The following data cover 8 molybdenum vacancies. For each crystal they give the maximum shift of a host atom and outward shift of the neighbours, calculated with PBE+D3(BJ) in VASP.

| crystal | crystal structure | defect | max. shift of a host atom (Å) | mean outward shift of neighbours (Å) |
|---|---|---|---|---|
| NbMoSe4 | P-6m2 | Mo vacancy, cell of 23 atoms | 0.1 | -0.07 |
| NbMoSe2S2 | P-6m2 | Mo vacancy, cell of 23 atoms | 0.0 | -0.04 |
| Ta2Mo2SeS7 | P3m1 | Mo vacancy (site 1 of 2), cell of 35 atoms | 0.3 | 0.03 |
| WMoSeS3 | P3m1 | Mo vacancy, cell of 23 atoms | 0.1 | -0.05 |
| WMoS4 | P-6m2 | Mo vacancy, cell of 23 atoms | 0.0 | -0.02 |
| WMo3S8 | P-6m2 | Mo vacancy (site 1 of 2), cell of 47 atoms | 0.0 | -0.02 |
| MoS2 | P6_3/mmc | Mo vacancy, +2% biaxial strain in the (0001) plane, cell of 23 atoms | 0.0 | 0.01 |
| WMoTeS3 | Imm2 | Mo vacancy (site 1 of 2), cell of 23 atoms | 0.1 | 0.02 |

The Mo vacancy in Ta2Mo2SeS7 shows the largest outward shift of the neighbours in the table, with 0.03 Å. The Mo vacancy in NbMoSe4 lies at the other end, with -0.07 Å. The table shows no clear relation between the outward shift of the neighbours and the maximum shift of a host atom.